# Computed band gap, effective hole mass and elastic constant C44 for crystals that contain sulfur

The following table holds calculated band gap, effective hole mass and elastic constant C44 for 9 crystals that contain sulfur. The unnamed code was used with r2SCAN for all of them.

```json
[
  {"crystal": "MgZn5Te5S (P3m1)", "band gap (eV)": 1.07, "hole mass (mₑ)": 0.327, "C44 (GPa)": 17.36},
  {"crystal": "Zn5CdS3O3 (P3m1)", "band gap (eV)": 0.32, "hole mass (mₑ)": 0.424, "C44 (GPa)": 19.74},
  {"crystal": "BaHgS2 (R-3m)", "band gap (eV)": 2.67, "hole mass (mₑ)": 0.844, "C44 (GPa)": 0.16},
  {"crystal": "SrCu2S2 (I4/mmm)", "band gap (eV)": 1.36, "hole mass (mₑ)": 1.520, "C44 (GPa)": 17.20},
  {"crystal": "Zn3TeS2 (P3m1)", "band gap (eV)": 0.77, "hole mass (mₑ)": 0.294, "C44 (GPa)": 26.19},
  {"crystal": "ZnCd5SeS5 (P31m)", "band gap (eV)": 1.58, "hole mass (mₑ)": 0.413, "C44 (GPa)": 16.13},
  {"crystal": "CdS (wurtzite)", "band gap (eV)": 1.63, "hole mass (mₑ)": 0.407, "C44 (GPa)": 14.73},
  {"crystal": "CdS (P6_3mc)", "band gap (eV)": 1.56, "hole mass (mₑ)": 0.376, "C44 (GPa)": 14.70},
  {"crystal": "MgCd3Se2S2 (P3m1)", "band gap (eV)": 1.41, "hole mass (mₑ)": 0.396, "C44 (GPa)": 14.06}
]
```

As a rule, a larger band gap goes with a lower elastic constant C44 in this table. Not every pair follows the trend. For ZnCd5SeS5, the band gap is 1.58 eV and the elastic constant C44 is 16.13 GPa. For MgCd3Se2S2, they are 1.41 eV and 14.06 GPa. So ZnCd5SeS5 has the larger band gap but the higher elastic constant C44. No crystal in the table has an elastic constant C44 above that of Zn3TeS2, which is 26.19 GPa. No crystal has one below that of BaHgS2, which is 0.16 GPa.